### Calculated mean nearest-neighbour distance, basal-plane Drude plasma energy and basal-plane product of resistivity and mean free path for crystals that contain hafnium

All 6 crystals that contain hafnium in the table were run with PBEsol in GPAW, and the columns give mean nearest-neighbour distance, basal-plane Drude plasma energy and basal-plane product of resistivity and mean free path.

```
crystal  structure  mean nearest-neighbour distance (Å)  basal-plane Drude plasma energy (eV)  basal-plane product of resistivity and mean free path (×10⁻¹⁶ Ω m²)
ZrHfCO      P4/mmm                               2.2793                                 6.842                                                                  8.7
Hf2C          R-3m                               2.2573                                 4.307                                                                 12.6
HfTa2C3      P-3m1                               2.2389                                 6.247                                                                 10.3
HfTaCN        P3m1                               2.2189                                 3.191                                                                 28.3
HfMoC         P3m1                               2.1694                                 2.559                                                                 17.1
HfMoN         P3m1                               2.1449                                 4.438                                                                 14.2
```

Of all entries, ZrHfCO shows the largest mean nearest-neighbour distance, 2.2793 Å, and HfMoN the smallest, 2.1449 Å. In general, a larger basal-plane product of resistivity and mean free path goes with a smaller mean nearest-neighbour distance in this table. An exception shows up with HfTaCN, whose basal-plane product of resistivity and mean free path of 28.3 ×10⁻¹⁶ Ω m² is larger than that of HfMoN (14.2 ×10⁻¹⁶ Ω m²). Its mean nearest-neighbour distance, 2.2189 Å, is nonetheless larger than the 2.1449 Å of HfMoN.